## Survey of volume per atom, formation energy and net spin moment per atom across crystals of space group Immm

We consider 17 crystals of space group Immm. Their volume per atom, formation energy and net spin moment per atom were computed in VASP at the PBEsol level and are listed below. Unlike the other columns, the mean atomic mass requires no calculation. The formula determines it.

```
crystal     volume per atom (Å³)  formation energy (eV/atom)  mean atomic mass (u)  net moment per atom (μB)
BaY2NiO5                  13.231                     -2.8190                    50                      0.13
Eu2MgO3                   13.595                     -2.7430                    63                      2.33
NaLiCr2F8                 11.749                     -2.6980                    24                      0.50
TiV3O8                     9.830                     -2.6207                    27                      0.25
HfTiMo2O8                 11.323                     -2.5739                    46                      0.33
Mg2VO3                     9.338                     -2.4384                    25                      0.00
VWO4                      10.436                     -2.2620                    50                      0.01
Nb2MoSnO8                 11.797                     -2.2222                    44                      0.25
NbVSn2O8                  11.607                     -2.1594                    42                      0.16
Zr2VN3                    10.871                     -1.6270                    46                      0.20
Zr2Ti2CrN5                10.317                     -1.6096                    40                      0.26
Zr3V2N5                   10.691                     -1.5521                    45                      0.25
EuZnGe                    21.354                     -0.5895                    97                      2.33
Cr3CN2                     8.290                     -0.3177                    33                      0.71
CrGe2Se2S                 19.469                     -0.2161                    65                      0.67
Co2Ni2Rh                  11.149                      0.0442                    68                      1.09
CrGa4                     16.600                      0.1423                    66                      0.36
```

The volume per atom reaches its maximum for EuZnGe and its minimum for Cr3CN2. The two values are 21.354 Å³ and 8.290 Å³. A trend is visible. Crystals with a larger volume per atom mostly show a higher mean atomic mass.

Compare NaLiCr2F8 and VWO4. The volume per atom of NaLiCr2F8 is larger, at 11.749 Å³ against 10.436 Å³. Yet its mean atomic mass is lower: 24 u against 50 u. Of the crystals listed, 4 contain nitrogen. Their mean volume per atom is 10.042 Å³. The mean for the remainder is 13.191 Å³.